# The outward shift of the neighbours and density of states near the Fermi level of point defects in crystals that contain titanium

Using PBE in VASP 6.6.1, we calculated the outward shift of the neighbours and density of states near the Fermi level of 19 point defects in crystals that contain titanium, and the results are collected in the table below.

| crystal | crystal structure | defect | mean outward shift of neighbours (Å) | DOS within 0.4 eV of the Fermi level (states/eV per atom) |
|---|---|---|---|---|
| Zr3Ti2Si3 | P6_3/mcm | Ti vacancy, cell of 31 atoms | 0.000 | 0.646 |
| Hf2TiN3 | C2/m | Hf vacancy (site 1 of 2), cell of 35 atoms | 0.073 | 0.336 |
| TiReGe | P-62m | Ge vacancy (6-fold site), cell of 26 atoms | −0.177 | 0.599 |
| TiTaCN | R3m | N vacancy, cell of 27 atoms | 0.053 | 0.372 |
| ZrTiN | Pmn2_1 | Ti vacancy, cell of 23 atoms | 0.077 | 0.650 |
| TiSi2 | Fddd | Si-on-Ti antisite, cell of 36 atoms | 0.060 | 0.406 |
| ZrTiN2 | R-3m | N vacancy (next to 6 Ti), cell of 31 atoms | 0.098 | 0.387 |
| HfTi2CN2 | P3m1 | Hf vacancy, cell of 23 atoms | 0.074 | 0.273 |
| Sc3TiN4 | Pm-3m | Ti-on-Sc antisite, cell of 32 atoms | −0.056 | 0.202 |
| TiTaNi4 | F-43m | Ti vacancy, cell of 23 atoms | −0.050 | 1.121 |
| ZrHfTi2N4 | I-4m2 | N vacancy (next to 1 Hf, 3 Ti and 2 Zr), cell of 31 atoms | 0.053 | 0.422 |
| TiNbN2 | P-6m2 | Ti vacancy, cell of 35 atoms | 0.093 | 0.370 |
| Hf3Ti2NbN6 | Amm2 | Hf vacancy (site 3 of 3), cell of 23 atoms | 0.072 | 0.298 |
| Ti2TaNbSi4 | Pmmm | Si-on-Nb antisite, cell of 32 atoms | 0.011 | 0.597 |
| Ti4Al2CN | P-3m1 | C vacancy, cell of 31 atoms | 0.065 | 0.535 |
| TiAl2 | Cmmm | Ti-on-Al antisite (site 1 of 3), cell of 36 atoms | −0.001 | 0.588 |
| Ti4CN3 | Cmmm | C-on-N antisite (site 1 of 2), cell of 32 atoms | −0.017 | 0.359 |
| Hf2TiCN2 | P3m1 | N vacancy (site 4 of 4), cell of 35 atoms | 0.043 | 0.298 |
| NaTiO2 | R-3m | Ti-on-Na antisite, cell of 28 atoms | −0.078 | 0.409 |

Plotting the outward shift of the neighbours against the density of states near the Fermi level for these crystals would give a scatter with no clear trend. A similar density of states near the Fermi level need not mean a similar outward shift of the neighbours. The Si-on-Ti antisite in TiSi2 and the Ti-on-Na antisite in NaTiO2 are all but level on density of states near the Fermi level, at 0.406 states/eV per atom and 0.409 states/eV per atom, but their outward shift of the neighbours comes to 0.060 Å and −0.078 Å respectively. No crystal in the table has an outward shift of the neighbours above that of the N vacancy in ZrTiN2, which comes to 0.098 Å, and none falls below that of the Ge vacancy in TiReGe, at −0.177 Å.